Worked example with crystals that contain nitrogen: density and volume per atom

Here we look at 9 crystals that contain nitrogen. For each one, the table gives the density and volume per atom as calculated with PBEsol+D3(BJ) using VASP.

| crystal | structure | density (g/cm³) | volume per atom (Å³) |
|---|---|---|---|
| BN | wurtzite | 3.5 | 5.8 |
| TaN | CsCl type | 16.4 | 9.9 |
| TaN | P6/mmm | 14.5 | 11.2 |
| GaN | wurtzite | 6.2 | 11.2 |
| TaN | WC type | 15.5 | 10.4 |
| TaN | P-62m | 14.7 | 11.0 |
| ScTaN | P-3m1 | 9.9 | 13.4 |
| PbHNO4 | P1 | 5.2 | 13.2 |
| AlN | wurtzite | 3.3 | 10.3 |

A quick scan shows that the density ranges from 3.3 g/cm³ for AlN up to 16.4 g/cm³ for TaN (CsCl type). Comparing density and volume per atom in this table, no clear relation between the two appears. To get the density, take the mean atomic mass (in u), divide it by the volume per atom (in Å³), and multiply by 1.6605. The result is in g/cm³. Of the crystals listed, 5 contain tantalum. Their mean density is 14.2 g/cm³, while the others have a mean of 4.5 g/cm³.